Values: density, volume per atom and band gap of 14 crystals that contain tellurium, obtained from SCAN+rVV10 calculations run in VASP. Mean atomic mass comes from the formula, not from the calculations.

| crystal | structure | mean atomic mass (u) | density (g/cm³) | volume per atom (Å³) | band gap (eV) |
|---|---|---|---|---|---|
| TeO2 | P4_12_12 | 53.2 | 6.119 | 14.438 | 3.267 |
| CdTe | wurtzite | 120.0 | 5.791 | 34.411 | 0.988 |
| MgTe | wurtzite | 76.0 | 3.781 | 33.359 | 3.074 |
| In2Bi2Te5S | Pm | 131.8 | 7.026 | 31.140 | 0.280 |
| SiTe2 | CdI2 type | 94.4 | 5.593 | 28.038 | 0.000 |
| MgZn2Al3Sb3Te3 | Cm | 82.0 | 4.629 | 29.415 | 1.770 |
| Bi2Te3 | R3m | 160.2 | 7.620 | 34.902 | 0.247 |
| Te2C | Cmce | 89.1 | 4.476 | 33.043 | 0.417 |
| Mg2TeSe | I-42d | 63.8 | 3.606 | 29.378 | 2.958 |
| Bi4Te4SeS | P2/m | 145.7 | 7.544 | 32.077 | 0.273 |
| GaCuTeS | Cc | 73.2 | 5.479 | 22.193 | 0.836 |
| Bi2TeO2 | I4/mmm | 115.5 | 9.551 | 20.083 | 0.000 |
| Bi2Te2O | C2/m | 137.8 | 8.306 | 27.555 | 0.399 |
| Bi2Te2Se | R-3m | 150.4 | 7.660 | 32.608 | 0.222 |

The mean atomic mass mostly rises with the density: a higher density tends to come with a higher mean atomic mass. The trend fails for TeO2 against Te2C. With the higher density (6.119 g/cm³ against 4.476 g/cm³), TeO2 has the lower mean atomic mass (53.2 u against 89.1 u). The lower density of Te2C comes from its larger volume per atom, 33.043 Å³ against 14.438 Å³ for TeO2. This outweighs its heavier atoms. Bi2TeO2 has the highest density in the table, 9.551 g/cm³, and Mg2TeSe the lowest, 3.606 g/cm³.

Such calculations cannot tell whether each of these crystals can be made. Some exist only on paper.